The table lists the mean nearest-neighbour distance and work function of 10 sheets that contain tellurium. The values were calculated with PBE in VASP 6.6.1.

```
crystal     mean nearest-neighbour distance (Å)  work function (eV)
HfTaTeSeS2                                 2.58               4.758
Ge3TeSe3S2                                 2.52               5.474
TaRhTe3S                                   2.58               4.336
TaRhTe4                                    2.71               4.476
La3LuTe12                                  3.15               4.910
LaLu3Te12                                  3.10               4.761
GeTe2                                      2.63               4.268
TaRhTe2S2                                  2.51               4.660
In4Te2Se3S                                 2.76               5.391
ScAlTe2S                                   2.69               4.858
```

Among these crystals, the work function is largest for Ge3TeSe3S2 and smallest for GeTe2. The values are 5.474 eV and 4.268 eV. Knowing the mean nearest-neighbour distance of a crystal in this table says little about its work function.